This table holds calculated density, elastic constant C11, volume per atom and Young's modulus for 18 crystals of two elements. The calculations were done in MACE at the MACE-MPA-0 level.

| crystal | structure | density (g/cm³) | C11 (GPa) | volume per atom (Å³) | Young's modulus (GPa) |
|---|---|---|---|---|---|
| Si2C | I-4m2 | 2.9 | 244 | 13.03 | 185.1 |
| VZn3 | Cu3Au type | 7.3 | 179 | 14.05 | 168.3 |
| Rh3Mo | Cu3Au type | 11.7 | 472 | 14.40 | 421.3 |
| NiW3 | Cu3Au type | 17.3 | 349 | 14.61 | 205.7 |
| PtW3 | Cu3Au type | 19.7 | 406 | 15.72 | 252.2 |
| NbW4 | R-3m | 16.7 | 513 | 16.43 | 352.2 |
| HfAl3 | Cu3Au type | 6.4 | 183 | 16.89 | 171.3 |
| TaAg3 | Cu3Au type | 11.5 | 137 | 18.15 | 90.7 |
| Rh2Sb | antifluorite | 9.9 | 221 | 18.23 | 130.9 |
| AlAs | rock salt | 4.6 | 153 | 18.35 | 99.1 |
| PtAs2 | Pa-3 | 10.4 | 262 | 18.39 | 183.3 |
| AgSe3 | Im-3m | 6.6 | 129 | 21.85 | 70.7 |
| Si11Pb | P3m1 | 3.3 | 132 | 21.88 | 94.4 |
| InAs | rock salt | 6.7 | 123 | 23.39 | 70.6 |
| In2Au | antifluorite | 9.4 | 75 | 25.01 | 45.0 |
| Al4Ge | R-3m | 2.4 | 76 | 25.20 | 33.3 |
| AlTe | rock salt | 5.1 | 93 | 25.38 | 59.9 |
| Ba2Sr7 | P-3m1 | 2.9 | 23 | 56.02 | 11.3 |

- On the whole, a higher elastic constant C11 goes together with a higher Young's modulus in this table.
- The tendency does not hold for NbW4 and Rh3Mo. With 513 GPa against 472 GPa, NbW4 has the higher elastic constant C11, but with 352.2 GPa against 421.3 GPa, its Young's modulus is lower.
- The 3 crystals that contain tungsten have a mean elastic constant C11 of 423 GPa. For the others, the mean is 167 GPa.